Table of minimum optical phonon frequency and shear modulus, calculated with PET-MAD-S 1.6 in UPET 0.3.1, covering 12 crystals of space group Cm.

| crystal | min. optical phonon at Γ (cm⁻¹) | shear modulus (GPa) |
|---|---|---|
| TaWMoP3 | 121.77 | 117.93 |
| Ta3Nb3AsP5 | 104.71 | 99.34 |
| HfTa2Nb4N7 | 88.32 | 125.31 |
| Hf3W4Si5 | 72.08 | 67.20 |
| Li2CuTeS3I | 69.07 | 9.61 |
| Ga5SbAs2P2 | 63.75 | 41.71 |
| Mg4Te2SeS | 53.38 | 16.06 |
| GaIn2Sb2As | 50.38 | 25.60 |
| Si3Pb2 | 42.42 | 29.06 |
| AlIn4Sb3As2 | 41.07 | 23.17 |
| Ge5Pb3 | 29.95 | 22.06 |
| Ge3Sn5Pb2 | 26.68 | 19.68 |

On the whole, crystals with a higher shear modulus also have a higher minimum optical phonon frequency, though not without exception. Against the trend, Si3Pb2 has a minimum optical phonon frequency of 42.42 cm⁻¹, lower than the 69.07 cm⁻¹ of Li2CuTeS3I, even though its shear modulus of 29.06 GPa is higher than the 9.61 GPa of Li2CuTeS3I. Range of minimum optical phonon frequency: from 26.68 cm⁻¹ for Ge3Sn5Pb2 up to 121.77 cm⁻¹ for TaWMoP3. The 3 crystals that contain tantalum have a mean minimum optical phonon frequency of 104.93 cm⁻¹, the others one of 49.86 cm⁻¹.